# Calculated net spin moments per atom of crystals that contain cobalt

Calculations with LDA+U in GPAW 26.7.0 provided the net spin moments per atom of 9 crystals that contain cobalt, which are summarized in the table below. Before these calculations, all structures were relaxed with PBEsol. The mean atomic mass requires no calculation of the crystal. It is obtained from the formula alone.

```
crystal                    mean atomic mass (u)  net moment per atom (μB)
ZnCoSO (P3m1)                             43.09                      0.75
ZnCoSeO (P3m1)                            54.82                      0.73
Zn2Co2TeSeO2 (P3m1)                       60.90                      0.70
ZnCoTeO (P3m1)                            66.98                      0.66
SrCoO3 (cubic perovskite)                 38.91                      0.58
Co3O4 (Fd-3m)                             34.40                      0.49
CdCoO3 (P4/mmm)                           43.87                      0.48
MnCoF4 (Cmmm)                             31.64                      0.33
MgCoO2 (Pmc2_1)                           28.81                      0.00
```

Among these crystals, ZnCoSO has the largest net spin moment per atom (0.75 μB), while MgCoO2 has the smallest (0.00 μB). There is a general tendency for the net spin moment per atom to be larger in crystals whose mean atomic mass is higher. Against this trend, ZnCoTeO has a higher mean atomic mass than ZnCoSO (66.98 u versus 43.09 u), and still the net spin moment per atom of ZnCoTeO is smaller: 0.66 μB against 0.75 μB. For ZnCoSO 0.75 μB, ZnCoSeO 0.73 μB, ZnCoTeO 0.66 μB, where a single element is exchanged for heavier members of its group, each step lowers the net spin moment per atom.